Density and volume per atom in a set of crystals that contain germanium

The table below gives the density and volume per atom of 8 crystals that contain germanium, calculated with MACE-MPA-0 in MACE 0.3.16.

| crystal | density (g/cm³) | volume per atom (Å³) |
|---|---|---|
| Li2GeSe3 (Cm) | 3.6 | 24.67 |
| CaCu2GeTe4 (I-4) | 4.9 | 31.58 |
| MgHgGe2As4 (I-4) | 5.3 | 26.09 |
| Si2Ge3Pb (Imm2) | 5.4 | 24.50 |
| SiGe2SnO8 (P2/m) | 5.8 | 9.99 |
| HfTiGe2O8 (Immm) | 6.5 | 10.72 |
| Ni4Si3Ge (Amm2) | 6.8 | 11.95 |
| Pd4Si3Ge (Pm) | 8.0 | 15.10 |

Crystals with a higher density tend to have a smaller volume per atom. The trend does not hold for Pd4Si3Ge and SiGe2SnO8. Although Pd4Si3Ge has a higher density (8.0 g/cm³ versus 5.8 g/cm³), its volume per atom is larger, at 15.10 Å³ compared with 9.99 Å³. Although Pd4Si3Ge has more volume per atom than SiGe2SnO8, it is denser. Its mean atomic mass, 72.82 u compared with 35.00 u, more than makes up for the extra room, since density is mass divided by volume per atom. Taking only the 4 crystals that contain silicon, the density averages 6.5 g/cm³. The remaining crystals average 5.1 g/cm³.